### Computed lattice parameter b and lattice parameter a of crystals of space group Pmn2_1 that contain nitrogen

We calculated the lattice parameter b and lattice parameter a of 7 crystals of space group Pmn2_1 that contain nitrogen. The method was MACE-MPA-0+D3(BJ), and the program was MACE. The results fill the table below.

| crystal | b (Å) | a (Å) |
|---|---|---|
| Ga2PN | 6.18 | 3.46 |
| ScAlN2 | 6.04 | 3.34 |
| GaInN2 | 5.91 | 3.34 |
| InAlN2 | 5.88 | 3.27 |
| InBN2 | 5.83 | 2.89 |
| ScBN2 | 5.43 | 2.95 |
| AlBN2 | 5.02 | 2.83 |

Sort the crystals by lattice parameter b, and the lattice parameter a mostly climbs along with it. Not every crystal fits. InBN2 has a larger lattice parameter b than ScBN2, 5.83 Å against 5.43 Å. Yet its lattice parameter a is smaller, 2.89 Å against 2.95 Å. Ga2PN has the largest lattice parameter a in the table, at 3.46 Å. AlBN2 has the smallest, at 2.83 Å. 3 crystals in the table contain boron. Their mean lattice parameter a is 2.89 Å. For the rest, it is 3.35 Å.